In this table, 13 point defects in crystals that contain lead appear with their defect formation energy and maximum shift of a host atom. None of the numbers were measured. All were calculated with PET-MAD-S 1.6 in UPET.

```
crystal      crystal structure                                                                         defect  defect formation energy (eV)  max. shift of a host atom (Å)
Mg2Pb                CdI2 type                                              Mg interstitial, cell of 28 atoms                          0.75                           3.21
Au2PbP2                   Cmcm                                     Au vacancy (3-fold site), cell of 29 atoms                          0.53                           0.97
Mg3Pb2As2O2             I4/mmm                                     Mg vacancy (4-fold site), cell of 35 atoms                          4.86                           0.60
SiGe2Pb                    R3m                                               H interstitial, cell of 29 atoms                          0.73                           0.47
SnPbSe2                   R-3m                                                   Se vacancy, cell of 27 atoms                          2.29                           0.33
CdPb2SeS2                 P3m1                            S vacancy (next to 3 Cd and 3 Pb), cell of 23 atoms                          2.88                           0.31
MgPb2SeS2                 Immm                                                   Mg vacancy, cell of 29 atoms                          3.67                           0.28
Pb3TeSeS                  P3m1                            Pb vacancy (next to 3 S and 3 Se), cell of 23 atoms                          1.73                           0.20
PbGeO3        cubic perovskite                                            Ge-on-Pb antisite, cell of 40 atoms                          1.03                           0.19
Pb7TeSeS5                  R3m                                      S vacancy (site 2 of 5), cell of 41 atoms                          2.55                           0.18
CdPbTeSe                   R3m  Te-on-Se antisite, −0.5% biaxial strain in the (0001) plane, cell of 28 atoms                          0.40                           0.14
Ba2ScPbO6                Fm-3m                                                   Ba vacancy, cell of 29 atoms                         10.45                           0.14
MgSn2Pb3Se6               P3m1                                     Sn vacancy (site 1 of 2), cell of 35 atoms                          0.51                           0.14
```

Between defect formation energy and maximum shift of a host atom there is no evident trend across the listed crystals. Averaged over the 4 crystals that contain magnesium, the maximum shift of a host atom is 1.06 Å, against 0.33 Å for the rest. Each defect is neutral, with its energy given for atoms exchanged with the pure elements.